Crystals that contain silver: mean nearest-neighbour distance and density

This table lists the mean nearest-neighbour distance and density of 8 crystals that contain silver, calculated with EAM in LAMMPS 22 Jul 2025. The column of mean atomic mass is computed from composition, not from the calculations.

| crystal | structure | mean nearest-neighbour distance (Å) | density (g/cm³) | mean atomic mass (u) |
|---|---|---|---|---|
| ZrAg | CsCl type | 2.9720 | 8.2 | 100 |
| CuAg | C2/m | 2.6338 | 9.6 | 86 |
| TaAg | CsCl type | 2.8603 | 13.3 | 144 |
| Al4Ag | C2/m | 2.8499 | 4.3 | 43 |
| Al2CuAg | P4mm | 2.7496 | 6.0 | 56 |
| Al3Ag | R-3m | 2.8580 | 4.7 | 47 |
| Al7Ag | Fm-3m | 2.8662 | 3.7 | 37 |
| AlAg | Pmma | 2.8359 | 6.6 | 67 |

These data do not suggest a clear dependence of the mean nearest-neighbour distance on the density. Values of the mean nearest-neighbour distance lie between 2.6338 Å, for CuAg, and 2.9720 Å, for ZrAg.